## Crystals of space group R3, calculated effective electron mass, effective hole mass and minimum direct gap

For 11 crystals of space group R3, the effective electron mass, effective hole mass and minimum direct gap were calculated with LDA in VASP. The values are given below. Geometries: relaxed earlier with PBEsol.

| crystal | electron mass (mₑ) | hole mass (mₑ) | minimum direct gap (eV) |
|---|---|---|---|
| AlGa4InP6 | 0.14 | 0.3 | 1.160 |
| AlGa2InS6 | 0.10 | 0.6 | 1.131 |
| Hf3Ge3N8 | 0.32 | 1.3 | 1.373 |
| AlGa3O6 | 0.28 | 1.4 | 3.537 |
| Zn3TeO6 | 0.22 | 1.9 | 1.243 |
| AlGaIn2O6 | 0.23 | 1.9 | 2.303 |
| Cd2GeSnO6 | 0.16 | 2.0 | 0.868 |
| MgCdGeSnO6 | 0.23 | 2.0 | 1.660 |
| Mg2GeSnO6 | 0.33 | 2.0 | 2.730 |
| Mg2SiGeO6 | 0.41 | 2.2 | 4.801 |
| Zn2GeSnO6 | 0.20 | 2.4 | 1.440 |

- Mg2SiGeO6 has the largest minimum direct gap (4.801 eV) and Cd2GeSnO6 the smallest minimum direct gap (0.868 eV).
- Crystals with a larger minimum direct gap mostly have a larger effective electron mass as well.
- An exception is AlGaIn2O6: its minimum direct gap is larger than that of Hf3Ge3N8 (2.303 eV against 1.373 eV), yet its effective electron mass is smaller (0.23 mₑ against 0.32 mₑ).